Calculated density, minimum optical phonon frequency, formation energy and volume per atom of crystals that contain germanium

For 11 crystals that contain germanium, the density, minimum optical phonon frequency, formation energy and volume per atom were calculated with PBEsol, using the unnamed code. The values are given in the table below.

```
crystal,density (g/cm³),min. optical phonon at Γ (cm⁻¹),formation energy (eV/atom),volume per atom (Å³)
GeSn2P4 (P2_1/m),3.9,-136.8,0.255,26.698
ThPt2Ge2 (I4/mmm),13.6,-50.2,-0.849,18.789
CaCdGeP2 (P6_3mc),4.2,33.3,-0.442,22.654
Si4GeSn2C (Pm),4.3,49.2,0.293,20.818
CuGeAsS (R3m),5.1,61.7,-0.218,19.720
Si7Ge (R3m),2.7,75.0,0.005,20.341
TiTaGe (P-62m),10.5,87.3,-0.537,15.957
Ti8Si7Ge (Pmmm),4.7,91.0,-0.610,14.290
Si2GeC (P3m1),3.9,102.8,0.320,15.066
Si2GeSnC2 (I-4m2),4.9,117.7,0.442,15.304
Si3Ge3N8 (P-6),4.3,136.0,-0.679,11.373
```

The lowest minimum optical phonon frequency is obtained for GeSn2P4, with -136.8 cm⁻¹, and the highest for Si3Ge3N8, with 136.0 cm⁻¹. A higher minimum optical phonon frequency tends to go with a smaller volume per atom in this table. This does not hold for Si4GeSn2C and ThPt2Ge2. The minimum optical phonon frequency of Si4GeSn2C is higher (49.2 cm⁻¹ against -50.2 cm⁻¹), but its volume per atom is larger (20.818 Å³ against 18.789 Å³). Similarly, the tendency is not reproduced in the comparison of Si2GeSnC2 with Ti8Si7Ge. Of the two, Si2GeSnC2 has the higher minimum optical phonon frequency (117.7 cm⁻¹, compared with 91.0 cm⁻¹ for Ti8Si7Ge), while its volume per atom (15.304 Å³) is larger than that of Ti8Si7Ge (14.290 Å³). The 6 crystals that contain silicon have a mean minimum optical phonon frequency of 95.3 cm⁻¹, the others one of -0.9 cm⁻¹. A negative entry in the phonon frequency table stands for an imaginary frequency. Where one occurs, the structure is regarded as not stable in this form.